The table lists defect formation energy, outward shift of the neighbours and gap between filled and empty levels for 15 point defects in crystals that contain zinc, calculated with r2SCAN in VASP 6.6.1.

```
crystal       crystal structure                                               defect  defect formation energy (eV)  mean outward shift of neighbours (Å)  gap between filled and empty levels (eV)
ZnSb2O4                P4_2/mbc  O vacancy (next to 2 Sb and 1 Zn), cell of 27 atoms                          3.81                                 -0.08                                       1.4
Zn2BeS3                    P3m1           Zn vacancy (site 1 of 2), cell of 23 atoms                          4.35                                 -0.08                                       0.0
Zn2Cd2SeS3                 P3m1    Cd-on-Zn antisite (next to 4 S), cell of 32 atoms                          0.21                                  0.14                                       1.7
TiZn                  CsCl type                  Zn-on-Ti antisite, cell of 32 atoms                          0.19                                 -0.04                                       0.0
Ba2ZnGe2O7              P-42_1m           O vacancy (next to 1 Ge), cell of 23 atoms                          3.62                                 -0.10                                       3.2
MgZnAl2Ga2O8               Imm2                  Mg-on-Ga antisite, cell of 28 atoms                          0.59                                  0.05                                       0.0
CdZnS2                    P-4m2                   Cd-on-S antisite, cell of 32 atoms                          4.37                                  0.13                                       0.8
ZnTe                zinc blende                  Te-on-Zn antisite, cell of 32 atoms                          1.88                                  0.31                                       1.2
ScZnInO4                    R3m                         Zn vacancy, cell of 27 atoms                          6.12                                  0.27                                       0.7
ZnCd4Te5                    R3m           Te vacancy (site 1 of 5), cell of 29 atoms                          2.85                                 -0.42                                       1.2
MgZn5Se6                   Pmm2           Zn vacancy (site 2 of 3), cell of 23 atoms                          3.85                                 -0.10                                       0.0
ZnGeP2                    I-42d                          P vacancy, cell of 31 atoms                          2.29                                  0.06                                       0.0
ZnHgTeS                    P3m1                         Te vacancy, cell of 35 atoms                          1.83                                 -0.42                                       0.6
K4ZnAsP                     R3m                         Zn vacancy, cell of 27 atoms                          1.93                                 -0.97                                       0.3
ZnS                      P6_3mc            S vacancy (site 1 of 4), cell of 47 atoms                          4.03                                 -0.27                                       2.4
```

The defect formation energy of the O vacancy in ZnSb2O4 (3.81 eV) is close to that of the Zn vacancy in MgZn5Se6 (3.85 eV), while the gaps between filled and empty levels differ clearly (1.4 eV and 0.0 eV). Sorting by the defect formation energy gives no clear trend in the gap between filled and empty levels.

These defects carry no charge, and their energies assume atoms exchanged with the pure elements.